# Gap between filled and empty levels and maximum atomic spin moment of point defects in crystals that contain antimony from calculation

The table below lists the gap between filled and empty levels and maximum atomic spin moment of 11 point defects in crystals that contain antimony. I calculated all values with LAK in VASP 6.6.1. The crystal structures used here had already been relaxed with PBEsol.

\begin{tabular}{lrrrr}
\hline
crystal & crystal structure & defect & gap between filled and empty levels (eV) & max. spin moment of an atom (μB) \\
\hline
TiCoSb & R3m & 25\% Fe, −2\% biaxial strain in the (111) plane & 0.00 & 1.665 \\
Sr2AlSbO6 & Fm-3m & Sb vacancy, cell of 39 atoms & 0.00 & 0.490 \\
BiSbTe2Se & – & Si-doped, sheet, cell of 20 atoms & 0.17 & 0.183 \\
Al4SbAs2P & Pm & As interstitial, cell of 33 atoms & 0.19 & 0.183 \\
Al4Sb3P & P-43m & Sb interstitial, cell of 33 atoms & 0.16 & 0.201 \\
BiSbTe2S & – & 12.5\% P, sheet & 0.00 & 0.095 \\
Sb2S2IBr & – & 25\% Se, sheet & 0.03 & 0.210 \\
Al6Sb3As2P & P31m & P-on-Al antisite (next to 1 As and 3 Sb), cell of 36 atoms & 0.14 & 0.000 \\
AlSb & zinc blende & Sb vacancy, cell of 31 atoms & 0.00 & 0.057 \\
Al3SbAs2 & I-4m2 & Ge-doped, cell of 30 atoms & 0.27 & 0.137 \\
BiSbSe3 & – & Ti-doped, sheet, cell of 20 atoms & 0.35 & 0.865 \\
\hline
\end{tabular}

In this table I see no clear relation between the gap between filled and empty levels and the maximum atomic spin moment. The 3 crystals that contain arsenic have a mean gap between filled and empty levels of 0.20 eV, the others one of 0.09 eV.